# Results: work function, density of states near the Fermi level and mean nearest-neighbour distance of films that contain aluminium

In the table, 9 films that contain aluminium are listed together with their work function, density of states near the Fermi level and mean nearest-neighbour distance, obtained from r2SCAN calculations performed in the unnamed code.

| crystal | crystal structure | film | work function (eV) | DOS within 0.2 eV of the Fermi level (states/eV per atom) | mean nearest-neighbour distance (Å) |
|---|---|---|---|---|---|
| Al7Ni2Cu9(100) | – | 9 Å, Ni at the surface | 4.530 | 0.5 | 2.44 |
| Al2Cu2Pt(001) | C2/m | 13.4 Å | 3.761 | 0.3 | 2.49 |
| AlIn2SbP2(100) | I4mm | 7.4 Å | 4.940 | 0.3 | 2.50 |
| Al3Cu2Ag(001) | – | 13 Å, Ag at the surface | 4.170 | 0.3 | 2.55 |
| Nb2Al3Cu(10-10) | P6_3/mmc | 8.8 Å | 4.218 | 0.6 | 2.59 |
| AlCu4Ag2Sn(100) | – | 9 Å, Al at the surface | 4.646 | 0.4 | 2.60 |
| Al5W(10-10) | P6_322 | 4.3 Å | 4.579 | 0.6 | 2.61 |
| Ti4Al(10-10) | – | 13 Å, Al at the surface | 4.726 | 0.9 | 2.68 |
| NbAl3(100) | I4/mmm | 5.8 Å | 4.445 | 0.6 | 2.70 |

- The densities of states near the Fermi level roughly follow the mean nearest-neighbour distances, with the higher densities of states near the Fermi level found mostly among the crystals of larger mean nearest-neighbour distance.
- A counterexample is Al3Cu2Ag(001), whose mean nearest-neighbour distance (2.55 Å) is larger than that of Al7Ni2Cu9(100) (2.44 Å) but whose density of states near the Fermi level (0.3 states/eV per atom) is lower than the value for Al7Ni2Cu9(100) (0.5 states/eV per atom).
- The smallest mean nearest-neighbour distance was calculated for Al7Ni2Cu9(100), 2.44 Å, whereas NbAl3(100) reaches the largest mean nearest-neighbour distance in the set, 2.70 Å.